Calculated formation energy, Poisson's ratio and shear modulus of crystals that contain zirconium

For 10 crystals that contain zirconium, the formation energy, Poisson's ratio and shear modulus given in the table were obtained from rVV10 calculations performed with the unnamed plane-wave code.

<table>
<tr><th>crystal</th><th>structure</th><th>formation energy (eV/atom)</th><th>Poisson's ratio</th><th>shear modulus (GPa)</th></tr>
<tr><td>Zr4Te3Se3S2</td><td>P3m1</td><td>-1.0858</td><td>0.369</td><td>10</td></tr>
<tr><td>ZrTe2</td><td>P6_3/mmc</td><td>-0.7294</td><td>0.334</td><td>12</td></tr>
<tr><td>Zr2Te3Se</td><td>P3m1</td><td>-0.8370</td><td>0.323</td><td>13</td></tr>
<tr><td>ZrTiSe3S3</td><td>Pm</td><td>-1.0652</td><td>0.262</td><td>23</td></tr>
<tr><td>ZrTiP2Cl2</td><td>Pm</td><td>-1.1523</td><td>0.258</td><td>19</td></tr>
<tr><td>ZrHfTi2S8</td><td>P-1</td><td>-1.5530</td><td>0.237</td><td>26</td></tr>
<tr><td>ZrSe2</td><td>CdI2 type</td><td>-1.3154</td><td>0.237</td><td>23</td></tr>
<tr><td>ZrHf2Se4S2</td><td>Cm</td><td>-1.4256</td><td>0.236</td><td>23</td></tr>
<tr><td>ZrSe2</td><td>I4_1/amd</td><td>-1.1745</td><td>0.235</td><td>29</td></tr>
<tr><td>Zr3Te5Se</td><td>R3</td><td>-0.9171</td><td>0.229</td><td>19</td></tr>
</table>

The formation energy tends to decrease as the shear modulus increases, so that crystals whose shear modulus is higher mostly show a lower formation energy. This trend does not hold for every pair, however. Of Zr2Te3Se and Zr4Te3Se3S2, Zr2Te3Se has the higher shear modulus (13 GPa against 10 GPa), yet its formation energy (-0.8370 eV/atom) is higher than that of Zr4Te3Se3S2 (-1.0858 eV/atom). The 4 crystals that contain tellurium have a mean formation energy of -0.8923 eV/atom, while the remaining ones average -1.2810 eV/atom. Among the crystals in the table, ZrTe2 has the highest formation energy (-0.7294 eV/atom), whereas ZrHfTi2S8 has the lowest (-1.5530 eV/atom).